I used the unnamed code with r2SCAN to calculate the maximum atomic spin moment, mean nearest-neighbour distance and density of the 13 crystals that contain vanadium in this table.

```
crystal            structure  max. spin moment of an atom (μB)  mean nearest-neighbour distance (Å)  density (g/cm³)
VAlO3       cubic perovskite                              2.08                               1.9459            4.504
ZrHfNbVO8                I-4                              1.49                               1.9529            6.943
HfTiNbVO8                 Cm                              1.51                               1.9599            5.522
Ba2VMnO6                Pmm2                              3.31                               2.0352            6.170
ZrTi2VN4                C2/m                              1.62                               2.0876            6.014
Ba2SrV3O9              P-3m1                              0.93                               2.1105            6.127
V2Co4Si3Ge              Amm2                              2.11                               2.3133            6.384
V2CoNi2Si4              P3m1                              0.74                               2.3286            5.404
V6AlSn                  Pm-3                              0.34                               2.3781            6.526
NbV3Se8                 C2/m                              1.70                               2.5113            5.939
HfVCo2                P4/mmm                              1.31                               2.6302           10.296
VPt                CsCl type                              2.16                               2.6958           13.545
VAu4                    C2/m                              2.44                               2.8310           16.376
```

The density and the maximum atomic spin moment do not appear to be related in any clear way here.